The table below lists the work function and mean nearest-neighbour distance of 8 films that contain titanium, all calculated with PBEsol in the unnamed plane-wave code.

```
crystal           crystal structure                     film  work function (eV)  mean nearest-neighbour distance (Å)
Ti3Ta5Pd(100)                     –  10 Å, Ti at the surface                3.37                                2.741
TiMo(100)                      Cmmm                    9.4 Å                3.75                                2.585
Ti2Ga(10-10)                      –   8 Å, Ga at the surface                3.93                                2.571
Ti4PtSi2Ge(010)                   –   7 Å, Pt at the surface                4.07                                2.554
Ti3In3Ir2(10-10)              P-62m                   12.6 Å                4.23                                2.651
Ti2CoIrSi4(100)                   –   8 Å, Co at the surface                4.70                                2.368
TiAlCoIr(110)                     –   8 Å, Ti at the surface                4.73                                2.493
Ti9S4O14(110)                     –   12 Å, S at the surface                4.99                                1.944
```

- Crystals with a larger work function tend to have a smaller mean nearest-neighbour distance, though the rule is not without exceptions.
- Exceptions exist, and Ti3In3Ir2(10-10) and Ti2Ga(10-10) provide one. Although Ti3In3Ir2(10-10) has the larger work function of the two, 4.23 eV against 3.93 eV, its mean nearest-neighbour distance of 2.651 Å is larger than that of Ti2Ga(10-10), 2.571 Å.
- If we separate the 3 crystals that contain iridium from the rest, the mean work function is 4.55 eV in the first group and 4.02 eV in the second.